This section reports the net spin moment per atom and density of states near the Fermi level of 8 crystals that contain platinum. The values were computed at the PW91 level using SIESTA. Structural relaxation preceded these calculations and was done with PBE. The mean atomic mass is not a calculated result. It follows directly from the chemical formula.

```
crystal     structure  net moment per atom (μB)  DOS within 0.2 eV of the Fermi level (states/eV per atom)  mean atomic mass (u)
Ni2Pd2Pt3         R3m                      0.37                                                      1.662                130.78
NiPt             R-3m                      0.50                                                      1.529                126.89
Ni3Pt      Cu3Au type                      0.61                                                      1.560                 92.79
FePt2Ir       Heusler                      0.81                                                      1.231                159.56
FeNiPdPt         Pmmm                      1.19                                                      0.796                104.01
FePt          WC type                      1.60                                                      0.899                125.46
MnFePt2          Pmmm                      1.93                                                      0.742                125.24
MnFe6Pt          Cmmm                      2.26                                                      0.863                 73.14
```

Where the density of states near the Fermi level is higher, the net spin moment per atom is mostly smaller. The tendency does not hold for Ni3Pt and NiPt. Of the two, Ni3Pt has the higher density of states near the Fermi level, at 1.560 states/eV per atom compared with 1.529 states/eV per atom. Its net spin moment per atom, however, is larger: 0.61 μB compared with 0.50 μB.

The net spin moment per atom ranges from 0.37 μB for Ni2Pd2Pt3 to 2.26 μB for MnFe6Pt. The mean net spin moment per atom is 1.56 μB for the 5 crystals that contain iron. It is 0.49 μB for all other crystals in the table.